Here are the effective hole mass and minimum direct gap I calculated for 13 crystals that contain oxygen, using r2SCAN as implemented in GPAW. The mean atomic mass is listed only for reference, since it follows from the formula rather than from the calculations.

| crystal | hole mass (mₑ) | minimum direct gap (eV) | mean atomic mass (u) |
|---|---|---|---|
| Sc2ZrPbO6 (R32) | 2.94 | 2.8 | 48 |
| ZrSi2GeO8 (Cm) | 2.58 | 4.9 | 29 |
| Ba3SrTa2O9 (P6_3/mmc) | 2.52 | 4.4 | 67 |
| CaMgSi2O6 (C2/c) | 2.17 | 6.0 | 22 |
| Nb2O5 (Cm) | 1.98 | 3.2 | 38 |
| LaTaO4 (P2/c) | 1.89 | 4.7 | 64 |
| Hf3TiO8 (I-42m) | 1.63 | 4.0 | 59 |
| Na2Zn2O3 (P4_32_12) | 1.01 | 1.8 | 32 |
| Y3BiSe2O4 (Amm2) | 0.65 | 2.6 | 70 |
| Zr2TiPb3O9 (Pm) | 0.59 | 3.1 | 66 |
| NbSi2BiO8 (I-4m2) | 0.58 | 1.1 | 41 |
| HfPbO3 (cubic perovskite) | 0.50 | 2.9 | 87 |
| TiAl2PbO6 (P4/mmm) | 0.40 | 1.1 | 41 |

The effective hole mass follows the minimum direct gap fairly well, in the sense that crystals whose minimum direct gap is larger mostly have a larger effective hole mass too. LaTaO4 and Sc2ZrPbO6 go against the trend. With a minimum direct gap of 4.7 eV, LaTaO4 lies above Sc2ZrPbO6 at 2.8 eV, while its effective hole mass is smaller, at 1.89 mₑ against 2.94 mₑ. The mean effective hole mass is 0.87 mₑ for the 3 crystals that contain titanium and 1.68 mₑ for all the others.